**Results for crystals of space group P3m1 that contain carbon: density, lattice parameter a and formation energy**

Calculated density, lattice parameter a and formation energy for 9 crystals of space group P3m1 that contain carbon are tabulated here. Method: vdW-DF, program: SIESTA 5.4.2. Only the mean atomic mass is not computed here. It is derived from the formula.

| crystal | density (g/cm³) | a (Å) | formation energy (eV/atom) | mean atomic mass (u) |
|---|---|---|---|---|
| WSi2C3 | 6.52 | 3.142 | 0.0627 | 46.0 |
| MoSi2C3 | 4.44 | 3.148 | 0.0481 | 31.4 |
| NbSi2C3 | 4.20 | 3.205 | -0.0459 | 30.9 |
| ZrCdSeC | 4.99 | 4.104 | -0.1002 | 73.7 |
| MgZrSeC | 3.67 | 4.027 | -0.3847 | 51.6 |
| CaZrSeC | 3.38 | 4.322 | -0.6751 | 55.6 |
| Nb4Mo2C3N3 | 8.03 | 3.022 | -0.7397 | 53.5 |
| Ta2Nb4C3N3 | 9.90 | 3.067 | -0.9533 | 67.6 |
| Zr2Nb4C3N3 | 7.37 | 3.142 | -1.0946 | 52.7 |

As a rule, though not without exceptions, a crystal with a larger lattice parameter a has a lower density. ZrCdSeC and NbSi2C3 run against this: ZrCdSeC has the larger lattice parameter a (4.104 Å against 3.205 Å), yet its density is higher, 4.99 g/cm³ against 4.20 g/cm³.